**Data on crystals of space group P-3m1: density and volume per atom**

This table collects calculated density and volume per atom for 16 crystals of space group P-3m1, obtained with SevenNet-l3i5 as implemented in SevenNet. Unlike the other columns, the mean atomic mass follows from the formula alone and was not calculated.

```
crystal       density (g/cm³)  volume per atom (Å³)  mean atomic mass (u)
ScGa2InS6               3.820                21.370                  49.2
Sc2AlN3                 4.208                10.452                  26.5
Sc2BN3                  4.219                 9.363                  23.8
CsAg3O2                 5.166                26.170                  81.4
LaYCo2O6                5.411                13.553                  44.2
Ba2MnSnO6               5.604                16.127                  54.4
Na3TaSb2O9              5.661                12.464                  42.5
Sr3HfNb2O9              6.161                13.856                  51.4
Al3Ni2Rh                6.587                12.657                  50.2
Hf3Nb3Al6C10            7.100                11.653                  49.8
Nb2Pb4O9                7.769                16.509                  77.2
Bi2Te                   8.408                35.916                 181.9
Co2NiPdSn4              8.667                18.149                  94.7
Cu3AuSn4                8.798                20.348                 107.8
RhRu2                  11.984                14.090                 101.7
MgZn2Au3               12.246                16.859                 124.3
```

In general, a higher mean atomic mass goes with a larger volume per atom in this table, though not in every case. Compared with ScGa2InS6, RhRu2 has the higher mean atomic mass (101.7 u against 49.2 u), but its volume per atom, 14.090 Å³, is smaller than the 21.370 Å³ of ScGa2InS6.

At 35.916 Å³, the volume per atom of Bi2Te is the largest in the table, while Sc2BN3 has the smallest, 9.363 Å³. Taking only the 3 crystals that contain aluminium, the mean volume per atom comes to 11.587 Å³. The remaining crystals give 18.060 Å³.

A calculated result does not mean that a crystal can be made. Some entries here exist only on paper.